### Density and formation energy computed for a set of crystals that contain indium

This table holds the density and formation energy for 11 crystals that contain indium. None of it is measured: the numbers were computed with r2SCAN, using the unnamed plane-wave code.

```
crystal,structure,density (g/cm³),formation energy (eV/atom)
GaIn2BP4,Pm,4.39,-0.159
Al3In3Sb2AsP3,P1,4.45,-0.400
K3In3Bi2,P-6m2,4.81,-0.153
Al2In2PN3,Cm,4.90,-0.572
AlIn2Sb2As,Imm2,5.19,-0.302
ZnInAsSe,R3m,5.37,-0.572
In3AgAs2Se2,P-4m2,5.57,-0.455
MgIn2O4,spinel,5.90,-2.133
In2SeS,P4/mmm,5.92,-0.542
LiIn2Sn,Heusler,5.94,-0.049
Ga2InAsN2,P3m1,6.06,-0.140
```

The density ranges from 4.39 g/cm³ for GaIn2BP4 up to 6.06 g/cm³ for Ga2InAsN2. We see no clear connection between the formation energy and the density in these crystals.